# Calculated defect formation energy and gap between filled and empty levels for point defects in crystals that contain tellurium

Here you will find 18 point defects in crystals that contain tellurium together with their defect formation energy and gap between filled and empty levels. Every value comes from an r2SCAN calculation run in VASP.

| crystal | crystal structure | defect | defect formation energy (eV) | gap between filled and empty levels (eV) |
|---|---|---|---|---|
| Zn4Te2SeS | P-42m | Se vacancy, cell of 31 atoms | 3.61 | 1.918 |
| Zn4TeSe2S | I-42m | Se-on-S antisite, cell of 32 atoms | 0.26 | 1.886 |
| Mg2ZnCdTe4 | Cm | Cd-on-Zn antisite, cell of 32 atoms | -0.05 | 1.881 |
| MgTe | wurtzite | Te vacancy, cell of 35 atoms | 4.12 | 1.857 |
| Zn4Te3Se | Amm2 | Te-on-Se antisite, cell of 32 atoms | 0.39 | 1.409 |
| MgZnCd2TeS3 | Pm | S interstitial, cell of 33 atoms | 1.35 | 1.346 |
| ZnCd3Te4 | P-43m | Cd-on-Zn antisite, cell of 32 atoms | -0.03 | 1.278 |
| Zn4Cd2Te3S3 | Cm | Cd vacancy (next to 2 S and 2 Te), cell of 35 atoms | 2.11 | 1.079 |
| Ga2Te5 | I4/m | Te vacancy (3-fold site), cell of 27 atoms | 2.22 | 0.937 |
| Ge2PbTe2Se | P3m1 | Ge-on-Pb antisite, cell of 24 atoms | 0.87 | 0.703 |
| ZrHfTeS3 | – | S-on-Te antisite, sheet, cell of 36 atoms | -1.21 | 0.516 |
| Cd5Te2SeS2 | R3m | Se-on-S antisite (site 1 of 2), cell of 30 atoms | -0.02 | 0.470 |
| Ge4SnTe3Se2 | Cm | Te vacancy (site 1 of 3), cell of 29 atoms | 2.35 | 0.371 |
| CdPbTeSe | R3m | Te vacancy, cell of 27 atoms | 1.88 | 0.222 |
| ZnHg3Te2Se2 | Cm | Te-on-Zn antisite, cell of 32 atoms | 2.27 | 0.097 |
| SiBiTe3 | – | Si-on-Bi antisite, sheet, cell of 30 atoms | 1.58 | 0.000 |
| Sn3Te2S | P-3m1 | Te-on-S antisite, cell of 24 atoms | 0.39 | 0.000 |
| Ga2Ag2Te3S | C2 | Ga vacancy, cell of 31 atoms | 2.94 | 0.000 |

In this table, defect formation energy and gap between filled and empty levels do not appear to be related in any clear way. If you split the table, the 3 crystals that contain magnesium come to a mean gap between filled and empty levels of 1.695 eV, compared with 0.726 eV for the rest.

The defects are neutral, and their energies are for atoms exchanged with the pure elements.